What follows is a table of 16 sheets that contain chromium with their net spin moment per atom and band gap. None of the values is measured. All were calculated at the PBE level using GPAW.

| crystal | net moment per atom (μB) | band gap (eV) |
|---|---|---|
| Cr2IBr3Cl2 | 0.75 | 1.459 |
| CrMoSn2Te6 | 0.60 | 0.213 |
| CrMoPb2Te6 | 0.30 | 0.000 |
| CrPtSe4 | 0.39 | 0.000 |
| CrInFe2Cl4O4 | 0.96 | 0.000 |
| Cr2GePbI2 | 1.36 | 0.000 |
| Cr2InFeI4O4 | 0.89 | 0.000 |
| CrSe2 | 0.72 | 0.000 |
| CrSeS | 0.71 | 0.000 |
| CrMoGe2Te6 | 0.60 | 0.246 |
| CrPO4 | 0.50 | 1.797 |
| CrPTe4 | 0.46 | 0.000 |
| Cr2Si2TeS5 | 0.60 | 0.983 |
| Cr2I3Br3 | 0.75 | 1.337 |
| Cr2InFeCl4O4 | 0.89 | 0.000 |
| CrTe2 | 0.79 | 0.000 |

No crystal in the table exceeds Cr2GePbI2 in net spin moment per atom, which reaches 1.36 μB there, and none falls below CrMoPb2Te6, at 0.30 μB. Between the band gap and the net spin moment per atom there is no clear relation in this table. Among the crystals, 4 contain iodine. Their mean net spin moment per atom is 0.94 μB, whereas that of the others is 0.63 μB.